The values in the following table are net spin moment per atom and band gap for 8 single layers, all computed with HSE06 in VASP. The crystal structures had been relaxed with r2SCAN before these calculations.

| crystal | net moment per atom (μB) | band gap (eV) |
|---|---|---|
| TiCl3 | 0.25 | 2.643 |
| Cr2AsPS8 | 0.50 | 1.770 |
| MnBi2Te4 | 0.71 | 1.345 |
| Mn2AsPS6 | 0.80 | 0.000 |
| CoI2 | 1.00 | 2.690 |
| CrClO | 1.00 | 3.401 |
| CoCl2 | 1.00 | 4.133 |
| CoBr2 | 1.00 | 3.495 |

The band gap hardly separates TiCl3 (2.643 eV) from CoI2 (2.690 eV), while the net spin moment per atom does: 0.25 μB compared with 1.00 μB. On the whole, the net spin moment per atom rises with the band gap: where the band gap is larger, the net spin moment per atom is mostly larger too. Compare TiCl3 and Mn2AsPS6: band gap 2.643 eV and 0.000 eV, net spin moment per atom 0.25 μB and 0.80 μB. Here the crystal with the larger band gap has the smaller net spin moment per atom, against the trend. Among the 3 crystals that contain cobalt, the mean net spin moment per atom is 1.00 μB, compared with 0.65 μB for the remaining ones.